Crystals that contain gallium: formation energy and effective electron mass

This table reports calculated formation energy and effective electron mass for 15 crystals that contain gallium. The calculations were made with r2SCAN in VASP 6.6.1.

| crystal | formation energy (eV/atom) | electron mass (mₑ) |
|---|---|---|
| Ga8Sb2As3P3 (Pm) | −0.375 | 0.07 |
| AlGaInSb3 (P1) | −0.227 | 0.07 |
| GaAuS2 (I-42d) | −0.451 | 0.08 |
| GaAgHg2S4 (Pmn2_1) | −0.414 | 0.09 |
| Ga3InHg2Se8 (C2) | −0.594 | 0.14 |
| Al5GaAs3P2N (Cm) | −0.593 | 0.16 |
| Al5Ga3In4As6P6 (P1) | −0.490 | 0.17 |
| Al2Ga3InN6 (Cm) | −0.879 | 0.22 |
| Al2Ga2InN5 (Cm) | −0.930 | 0.22 |
| Al2GaInSb2P2 (Cm) | −0.307 | 0.22 |
| Al4GaSb4As (Cm) | −0.308 | 0.23 |
| YAl2GaN4 (P3m1) | −1.272 | 0.25 |
| BaGa2Te4 (Cccm) | −0.950 | 0.27 |
| AlGa2Au3O6 (C2/m) | −1.615 | 0.45 |
| Li2AlGaTe4 (Pc) | −0.809 | 0.52 |

At −0.227 eV/atom, the formation energy of AlGaInSb3 is the highest in the set. The lowest formation energy belongs to AlGa2Au3O6, with −1.615 eV/atom. As a tendency, the effective electron mass and the formation energy run in opposite directions: the crystals whose effective electron mass is larger mostly have a formation energy that is lower. Compared with Ga3InHg2Se8, Al4GaSb4As has a larger effective electron mass, 0.23 mₑ against 0.14 mₑ. Its formation energy, however, is higher: −0.308 eV/atom for Al4GaSb4As and −0.594 eV/atom for Ga3InHg2Se8. Taking the 4 crystals that contain antimony as a group, I obtain a mean formation energy of −0.304 eV/atom, against −0.818 eV/atom for all other entries.